The density and volume per atom of elemental crystals

This table lists the density and volume per atom of 13 elemental crystals. All values were calculated with PBEsol+D3(BJ) in VASP 6.6.1.

| crystal | density (g/cm³) | volume per atom (Å³) |
|---|---|---|
| Zn (bcc) | 7.96 | 13.6 |
| W (bcc) | 19.88 | 15.4 |
| W (fcc) | 19.49 | 15.7 |
| Nb (bcc) | 9.18 | 16.8 |
| Ta (hcp) | 17.10 | 17.6 |
| Ga (Pm-3m) | 6.45 | 17.9 |
| Si (diamond) | 2.37 | 19.7 |
| As (P1) | 6.20 | 20.1 |
| Zr (hcp) | 7.05 | 21.5 |
| In (I4/mmm) | 7.85 | 24.3 |
| Sb (I4/mmm) | 8.06 | 25.1 |
| Br (Immm) | 4.79 | 27.7 |
| Cs (I4/mmm) | 2.22 | 99.3 |

Which crystal has the largest volume per atom? It is Cs, at 99.3 Å³. The smallest belongs to Zn, at 13.6 Å³. The volume per atom and the density tend to move in opposite directions in this table. A crystal with a larger volume per atom will most often have a lower density. A few may break the pattern. Not every pair follows the trend. For Sb the volume per atom is 25.1 Å³ and the density is 8.06 g/cm³. For Ga they are 17.9 Å³ and 6.45 g/cm³. So Sb has the larger volume per atom, but its density is higher. Compare Sb and Ga. The atoms of Sb take up more room, yet Sb has the higher density. The mean atomic mass settles it: 121.8 u for Sb, 69.7 u for Ga. Take Ta and Ga. By volume per atom they are almost twins, at 17.6 Å³ and 17.9 Å³. By density they differ clearly, at 17.10 g/cm³ and 6.45 g/cm³.